### Calculated density and volume per atom for crystals of space group I4/mmm that contain titanium

I ran PBE calculations in VASP 6.6.1 for 13 crystals of space group I4/mmm that contain titanium, and the table collects the resulting density and volume per atom. The mean atomic mass is listed for reference. It is fixed by the formula rather than computed.

| crystal | mean atomic mass (u) | density (g/cm³) | volume per atom (Å³) |
|---|---|---|---|
| Ti2Re2Pb | 135.1 | 11.5 | 19.58 |
| TiSn2 | 95.1 | 7.3 | 21.50 |
| Ti3W | 81.9 | 8.2 | 16.64 |
| Y3Ti | 78.6 | 4.7 | 27.78 |
| LiTi2Ga4 | 54.5 | 5.3 | 17.14 |
| Ti4Se | 54.1 | 4.6 | 19.44 |
| K2Ti | 42.0 | 1.8 | 39.45 |
| Ti4C | 40.7 | 4.7 | 14.42 |
| Ti4B | 40.5 | 3.9 | 17.13 |
| Ti3O | 39.9 | 4.7 | 14.19 |
| LiTi3 | 37.6 | 3.8 | 16.55 |
| Ti2NbC3 | 37.4 | 4.8 | 12.86 |
| SrTi2O4 | 35.3 | 5.1 | 11.57 |

The largest volume per atom in the table belongs to K2Ti (39.45 Å³), and the smallest to SrTi2O4 (11.57 Å³). The volume per atom and the mean atomic mass broadly move together here. A larger volume per atom usually means a higher mean atomic mass, though not in every case. The trend does not hold everywhere. K2Ti has a larger volume per atom than Ti3W (39.45 Å³ vs. 16.64 Å³), and still its mean atomic mass (42.0 u) is lower than that of Ti3W (81.9 u). Ti2Re2Pb and Ti4Se have nearly the same volume per atom (19.58 Å³ and 19.44 Å³), but their mean atomic masses differ clearly, at 135.1 u and 54.1 u.